16 point defects in crystals that contain silicon are listed below with their outward shift of the neighbours and maximum shift of a host atom. All values were calculated with MACE-MPA-0 in MACE 0.3.16.

| crystal | crystal structure | defect | mean outward shift of neighbours (Å) | max. shift of a host atom (Å) |
|---|---|---|---|---|
| SiGeO4 | P1 | O vacancy (site 8 of 8), cell of 23 atoms | −0.20 | 0.65 |
| NiPtSi2 | P4mm | Ni vacancy, cell of 31 atoms | −0.02 | 0.17 |
| SnSiO4 | P-42_1m | Si vacancy, cell of 23 atoms | 0.12 | 0.20 |
| W2MoSi6 | Fmmm | Si vacancy (next to 3 Mo, 5 Si and 2 W), cell of 26 atoms | 0.00 | 0.09 |
| Si3Ge2 | Cm | Ge vacancy (next to 4 Si), cell of 29 atoms | −0.27 | 0.30 |
| MoSi3C4 | Cm | C-on-Si antisite (site 5 of 6), cell of 32 atoms | −0.21 | 0.31 |
| MgZnSi2O6 | R3 | Si-on-Mg antisite, cell of 40 atoms | −0.04 | 0.19 |
| Si7Sn | P-43m | Sn-on-Si antisite (next to 4 Si), cell of 32 atoms | 0.18 | 0.18 |
| SiC | zinc blende | Si vacancy, cell of 31 atoms | 0.20 | 0.20 |
| ThTc2Si2 | I4/mmm | Si-on-Tc antisite, +1.6% biaxial strain in the (001) plane, cell of 25 atoms | 0.13 | 0.15 |
| SiGe | zinc blende | Ge vacancy, cell of 53 atoms | −0.24 | 0.24 |
| Si5Ge2C | Pmm2 | Si vacancy (site 3 of 3), cell of 31 atoms | −0.18 | 0.47 |
| WSi2 | I4/mmm | W vacancy, cell of 26 atoms | −0.01 | 0.03 |
| Si3GeO8 | P-4 | O vacancy (next to 1 Ge and 1 Si), cell of 23 atoms | −0.33 | 0.82 |
| Si3N4 | Fd-3m | Si vacancy (4-fold site), cell of 27 atoms | 0.13 | 0.13 |
| LaMg4Si3 | P4/mmm | Si vacancy (9-fold site), cell of 31 atoms | −0.19 | 0.19 |

For the O vacancy in Si3GeO8 the maximum shift of a host atom is 0.82 Å, the largest maximum shift of a host atom listed. For the W vacancy in WSi2 it is 0.03 Å, the smallest maximum shift of a host atom listed. In most cases, the maximum shift of a host atom is smaller where the outward shift of the neighbours is larger.

The Si vacancy in SiC runs against this: its outward shift of the neighbours is larger than that of the W vacancy in WSi2 (0.20 Å against −0.01 Å), yet its maximum shift of a host atom is larger (0.20 Å against 0.03 Å). The Sn-on-Si antisite in Si7Sn and the Si vacancy in W2MoSi6 also go against the tendency. The outward shift of the neighbours of the Sn-on-Si antisite in Si7Sn is larger (0.18 Å vs. 0.00 Å), but its maximum shift of a host atom (0.18 Å) is larger than that of the Si vacancy in W2MoSi6 (0.09 Å). The mean maximum shift of a host atom is 0.50 Å among the 5 crystals that contain germanium and 0.17 Å among the others.